Here we collect 7 crystals of the Cu3Au type and list their lattice parameter a and density of states near the Fermi level. All values were calculated with LDA, using SIESTA.

| crystal | a (Å) | DOS within 0.2 eV of the Fermi level (states/eV per atom) |
|---|---|---|
| Cu3Au | 3.674 | 0.26 |
| VZn3 | 3.700 | 0.44 |
| TaZn3 | 3.803 | 0.29 |
| NbZn3 | 3.817 | 0.32 |
| ScAl3 | 4.032 | 0.30 |
| Zn3Sb | 4.076 | 0.31 |
| CdAu3 | 4.077 | 0.29 |

The highest density of states near the Fermi level in the table belongs to VZn3, at 0.44 states/eV per atom, and the lowest to Cu3Au, at 0.26 states/eV per atom. Knowing the density of states near the Fermi level of a crystal here tells you little about its lattice parameter a.

Consider VZn3 0.44 states/eV per atom, NbZn3 0.32 states/eV per atom, TaZn3 0.29 states/eV per atom. One element is replaced by the next one down its group each time, and each time the density of states near the Fermi level goes down. If we split the table, the 4 crystals that contain zinc average 0.34 states/eV per atom in density of states near the Fermi level, and the rest average 0.28 states/eV per atom.